## Data on point defects in crystals that contain oxygen: maximum atomic spin moment and gap between filled and empty levels

Calculations with PBE+U in SIESTA provided the maximum atomic spin moment and gap between filled and empty levels for the 9 point defects in crystals that contain oxygen in the following table. The crystal structures were relaxed with r2SCAN before these calculations.

```
crystal    crystal structure                        defect  max. spin moment of an atom (μB)  gap between filled and empty levels (eV)
ZrHfTi2O8                 Cm     V-doped, cell of 36 atoms                              0.97                                      2.06
MgZnO2                    Pm    Cu-doped, cell of 24 atoms                              0.70                                      1.18
MnAgPO4                  P-1    Sn-doped, cell of 28 atoms                              4.67                                      0.73
AlCuO2                  R-3m    Mn-doped, cell of 28 atoms                              4.20                                      0.36
LiVMnO4                 Cmcm                       6.25% N                              4.59                                      0.35
TiO2                  P3_121     F-doped, cell of 27 atoms                              0.37                                      0.27
HfVO4                 Pmn2_1    Sb-doped, cell of 24 atoms                              1.53                                      0.19
Zr2HfTiO8              I-42m  Zr vacancy, cell of 23 atoms                              0.70                                      0.05
ZrCrO3                  Pnma                       4.17% N                              3.64                                      0.00
```

Of all entries, Sn-doped MnAgPO4 has the largest maximum atomic spin moment (4.67 μB) and F-doped TiO2 the smallest (0.37 μB). Sorting the entries by maximum atomic spin moment gives no recognizable pattern in the gap between filled and empty levels. Taking only the 3 crystals that contain titanium, the mean maximum atomic spin moment comes to 0.68 μB. The remaining crystals give 3.22 μB.